**Comparison of density and volume per atom across crystals of three elements**

The table below lists the density and volume per atom of 10 crystals of three elements, as calculated with PBE in VASP. The mean atomic mass is not a result of the calculations but follows directly from the chemical formula.

```
crystal,density (g/cm³),volume per atom (Å³),mean atomic mass (u)
InHgSe (P4/mmm),6.43,33.97,131.5
Si2Bi2Te (P-3m1),6.58,30.35,120.3
Pd2PtSe6 (P-31m),7.77,20.94,98.0
BePtBr6 (Fm-3m),4.54,31.28,85.4
K4TeBr2 (P-1),2.31,45.56,63.4
CdCoCl4 (Cmmm),3.73,23.25,52.2
AlIn2N3 (P6/mmm),5.41,15.27,49.8
Al6SiSe3 (Pm-3m),3.14,22.59,42.7
Li3SeF (P4mm),1.88,20.94,23.8
CuMoH6 (F-43m),4.62,7.44,20.7
```

Crystals with a higher mean atomic mass are generally found to have a larger volume per atom as well, although the trend is not followed in every case. An exception to this is found in Si2Bi2Te and K4TeBr2. The mean atomic mass of Si2Bi2Te is higher (120.3 u against 63.4 u), yet its volume per atom is smaller, at 30.35 Å³ compared with 45.56 Å³. The largest volume per atom in the table is found for K4TeBr2, at 45.56 Å³, and the smallest volume per atom for CuMoH6, at 7.44 Å³.

Volumes calculated with PBE are usually slightly larger than measured ones, so the densities come out slightly too low.